I calculated the band gaps of 10 crystals of space group Fd-3m with PBE0@PBE in GPAW 26.7.0 and list the results in the table below. All structures were relaxed with PBEsol prior to the calculations reported here. Note on the mass column: these values follow from the formulas and were not computed.

| crystal | band gap (eV) | mean atomic mass (u) |
|---|---|---|
| SiO2 | 8.0 | 20.03 |
| In2Ge2O7 | 3.7 | 44.26 |
| Ge3N4 | 4.1 | 39.13 |
| La2Sn2O7 | 5.1 | 57.02 |
| LiSbTe2 | 1.9 | 95.97 |
| Si3N4 | 5.4 | 20.04 |
| Hf3N4 | 2.6 | 84.50 |
| Sn3N4 | 2.2 | 58.88 |
| La2Hf2O7 | 6.8 | 67.89 |
| SnS2 | 2.7 | 60.94 |

Of all entries, SiO2 has the largest band gap (8.0 eV) and LiSbTe2 the smallest (1.9 eV). As a rule, though not without exceptions, the crystals with a higher mean atomic mass are those whose band gap is smaller. An exception: La2Hf2O7 has a higher mean atomic mass than In2Ge2O7 (67.89 u against 44.26 u), yet its band gap of 6.8 eV is larger than the 3.7 eV of In2Ge2O7. Averaged over the 4 crystals that contain oxygen, the band gap is 5.9 eV. The remaining crystals average 3.1 eV. For SiO2 and Si3N4, the band gaps (8.0 eV and 5.4 eV) differ clearly, although the mean atomic masses (20.03 u and 20.04 u) are nearly the same.